Below are 8 films that contain zinc with their mean nearest-neighbour distance and surface energy. All values were calculated with PET-MAD-S 1.6 in UPET.

| crystal | crystal structure | film | mean nearest-neighbour distance (Å) | surface energy (J/m²) |
|---|---|---|---|---|
| Zn2C(001) | P4_2/mnm | 6.6 Å | 1.941 | 1.38 |
| ZnO(11-20) | wurtzite | 9.9 Å | 1.919 | 1.17 |
| ZnSiN2(11-20) | P3m1 | 13.8 Å | 1.761 | 1.11 |
| Mg2ZnS3(11-20) | P-3m1 | 5.4 Å | 2.468 | 1.08 |
| LiZn(111) | Fd-3m | 14.2 Å | 2.586 | 0.66 |
| ZnS(10-10) | wurtzite | 6.6 Å | 2.250 | 0.49 |
| MgZn3S4(11-20) | P3m1 | 3.8 Å | 2.266 | 0.45 |
| ZnTe(10-10) | wurtzite | 15.1 Å | 2.605 | 0.31 |

The table suggests that the surface energy tends to be lower in crystals whose mean nearest-neighbour distance is larger, at least as a rule. Zn2C(001) has a larger mean nearest-neighbour distance than ZnSiN2(11-20) (1.941 Å against 1.761 Å), but its surface energy, 1.38 J/m², is higher than that of ZnSiN2(11-20), 1.11 J/m².

The same happens with Mg2ZnS3(11-20) and ZnS(10-10). Mg2ZnS3(11-20) has the larger mean nearest-neighbour distance, at 2.468 Å compared with 2.250 Å, and yet its surface energy is higher, at 1.08 J/m² compared with 0.49 J/m² for ZnS(10-10). The surface energy ranges from 0.31 J/m² for ZnTe(10-10) up to 1.38 J/m² for Zn2C(001).